For 10 crystals of four elements, the volume per atom and density were calculated in Quantum ESPRESSO 7.5 at the PBEsol level and are listed below.

```json
[
  {"crystal": "GaB4P2N3", "structure": "R3m", "volume per atom (Å³)": 9.30, "density (g/cm³)": 3.875},
  {"crystal": "Zn2Co3Ni3C2", "structure": "R-3m", "volume per atom (Å³)": 10.11, "density (g/cm³)": 8.338},
  {"crystal": "Si3GeSn2N8", "structure": "Pm", "volume per atom (Å³)": 12.45, "density (g/cm³)": 4.825},
  {"crystal": "Ta3Nb2VN3", "structure": "Cm", "volume per atom (Å³)": 12.67, "density (g/cm³)": 11.964},
  {"crystal": "TaMnAlNi", "structure": "F-43m", "volume per atom (Å³)": 12.95, "density (g/cm³)": 10.307},
  {"crystal": "Ba3ZrRu2O9", "structure": "P6_3/mmc", "volume per atom (Å³)": 13.64, "density (g/cm³)": 6.894},
  {"crystal": "Ba2NbSnO6", "structure": "P4/mmm", "volume per atom (Å³)": 14.14, "density (g/cm³)": 6.839},
  {"crystal": "GaTlAsP", "structure": "P222_1", "volume per atom (Å³)": 24.78, "density (g/cm³)": 6.365},
  {"crystal": "Ba2Zr6BCl17", "structure": "I4/m", "volume per atom (Å³)": 25.08, "density (g/cm³)": 3.656},
  {"crystal": "Cs2AuAsI6", "structure": "Fm-3m", "volume per atom (Å³)": 37.86, "density (g/cm³)": 5.698}
]
```

- Of all entries, Cs2AuAsI6 has the largest volume per atom at 37.86 Å³, while GaB4P2N3 has the smallest at 9.30 Å³.
- Across these crystals, density shows no clear dependence on volume per atom.
- Dividing the mean atomic mass (in u) by the volume per atom (in Å³) and multiplying by 1.6605 yields the density in g/cm³.
- Mean volume per atom: 11.47 Å³ for the 3 crystals that contain nitrogen, 19.79 Å³ for all others.
- For Si3GeSn2N8 and Ta3Nb2VN3, volume per atom is almost identical at 12.45 Å³ and 12.67 Å³, whereas density differs clearly, at 4.825 g/cm³ and 11.964 g/cm³.